**Formation energy, mean nearest-neighbour distance and band gap for a set of crystals that contain iodine**

The formation energy, mean nearest-neighbour distance and band gap of 12 crystals that contain iodine are given in the table below. None of these values is measured: each was calculated with PBE in VASP.

```
crystal      structure  formation energy (eV/atom)  mean nearest-neighbour distance (Å)  band gap (eV)
Na2CuSbI6         P4/m                      −0.642                                 3.02          0.000
Ag6IClO2        P4/mmm                      −0.118                                 2.46          0.000
TlPbI3            Cmcm                      −0.780                                 3.31          2.163
SrLaI4            C2/c                      −1.680                                 3.36          0.000
Ca3As4P2I4        P3m1                      −0.280                                 2.60          0.000
Cs2AlAuI6       P4/mmm                      −0.947                                 3.09          0.000
Cs2LiSbI5Br         Pm                      −1.138                                 3.09          0.000
CsMgI3        P6_3/mmc                      −1.395                                 3.20          3.196
Ag2IBr            Imma                      −0.331                                 2.94          0.666
Cd2AsI            P3m1                      −0.310                                 2.71          0.000
TlI          rock salt                      −0.776                                 3.56          2.218
Na4ICl3          Pm-3m                      −1.665                                 2.98          4.434
```

Crystals whose mean nearest-neighbour distance is larger mostly turn out to have a lower formation energy. TlI goes against this. Its mean nearest-neighbour distance is larger than that of Na4ICl3 (3.56 Å against 2.98 Å), yet its formation energy is higher (−0.776 eV/atom against −1.665 eV/atom). The formation energy is highest for Ag6IClO2, at −0.118 eV/atom, and lowest for SrLaI4, at −1.680 eV/atom.